For 11 crystals that contain nitrogen, the band gaps were obtained from HSEsol calculations in VASP 6.6.1 and are collected in the following table. Prior to these calculations, all structures were relaxed at the rev-vdW-DF2 level. Unlike the other columns, the mean atomic mass is determined by the composition alone and was not calculated.

```
crystal    structure  band gap (eV)  mean atomic mass (u)
B2AsN          P-6m2          0.000                 27.64
Ga2PN          P-6m2          0.000                 46.11
BSbN2          P-6m2          0.000                 40.15
B2SbN          P-6m2          0.000                 39.35
B2PN           P-6m2          0.000                 16.65
GaB3As2N2       Pmm2          0.865                 35.00
AlB3As2N2       Pmm2          0.917                 29.66
AlB5N6            Pm          3.419                 13.76
AlB2N3          R-3c          4.045                 15.10
AlBN2           Pmmn          4.576                 16.45
BN          P6_3/mmc          4.773                 12.41
```

On the whole, crystals with a higher mean atomic mass are found to have a smaller band gap. A deviation is observed for GaB3As2N2 compared with B2PN. Its mean atomic mass is higher (35.00 u against 16.65 u), but its band gap (0.865 eV) is larger than that of B2PN (0.000 eV). Another deviation is observed for AlBN2, whose mean atomic mass is higher than that of AlB5N6 (16.45 u versus 13.76 u). Nevertheless, the band gap obtained for AlBN2, 4.576 eV, is larger than the 3.419 eV found for AlB5N6. Averaged over the 4 crystals that contain aluminium, the band gap is 3.239 eV. For the rest of the table, the average is 0.805 eV. A similar mean atomic mass does not imply a similar band gap, as shown by B2PN (16.65 u, 0.000 eV) and AlBN2 (16.45 u, 4.576 eV).